# Summary of maximum zone-centre phonon frequency without LO shift, bulk modulus, density and Young's modulus in crystals of four elements

Below are maximum zone-centre phonon frequency without LO shift, bulk modulus, density and Young's modulus of 7 crystals of four elements, all computed with PET-MAD-S 1.6 using UPET 0.3.1.

```
crystal      structure  max. phonon at Γ, no LO shift (cm⁻¹)  bulk modulus (GPa)  density (g/cm³)  Young's modulus (GPa)
Ta2Nb2AsP3          C2                                 375.9               167.6            9.140                    249
ZrHfSiGe        Pmn2_1                                 336.3               128.3            8.614                    190
HgSnPb2Te4      P4/mmm                                 114.9                38.5            7.823                     45
WSiGe2O8          Immm                                 856.2               247.3            7.079                    355
Mg2Hg4Te3S3       P3m1                                 346.9                46.0            6.246                     38
Al5Sb2AsN2          C2                                 618.3                89.1            4.332                    118
K5PS4Cl2          Amm2                                 532.0                15.8            1.931                     17
```

Where the bulk modulus is higher, the Young's modulus is usually higher too. One case against the tendency is Mg2Hg4Te3S3 versus HgSnPb2Te4: bulk modulus 46.0 GPa against 38.5 GPa, but Young's modulus 38 GPa against 45 GPa, so the Young's modulus of Mg2Hg4Te3S3 is lower. Of all entries, WSiGe2O8 has the highest Young's modulus, at 355 GPa, and K5PS4Cl2 the lowest, at 17 GPa.